The Debye temperature, bulk modulus, maximum zone-centre phonon frequency without LO shift and lattice parameter c shown below were not measured but calculated, with PET-OMat-S in UPET 0.3.1, for 8 crystals of space group R-3 that contain tin.

```
crystal,elastic Debye temperature (K),bulk modulus (GPa),"max. phonon at Γ, no LO shift (cm⁻¹)",c (Å)
Cu5AgSn6,215,65.28,202.6,15.6035
MgSnSe3,226,52.05,233.4,18.4992
FeCu5Sn6,240,66.32,225.1,15.3259
NiCu5Sn6,248,81.61,222.2,15.2705
Ni5AuSn6,248,106.17,244.9,15.4223
Ag2WSnO6,420,161.98,817.0,13.9166
Na2WSnO6,468,136.68,867.7,13.7054
Cu2WSnO6,475,176.77,740.8,14.1750
```

Of all the crystals listed, Na2WSnO6 has the highest maximum zone-centre phonon frequency without LO shift (867.7 cm⁻¹) and Cu5AgSn6 the lowest (202.6 cm⁻¹). As a rule of thumb for this table, a higher maximum zone-centre phonon frequency without LO shift mostly comes with a higher Debye temperature, even if not every pair of crystals follows it. An exception can be found in MgSnSe3 and NiCu5Sn6. With 233.4 cm⁻¹, MgSnSe3 has a higher maximum zone-centre phonon frequency without LO shift than NiCu5Sn6 with 222.2 cm⁻¹, yet its Debye temperature (226 K) is lower than the Debye temperature of NiCu5Sn6 (248 K).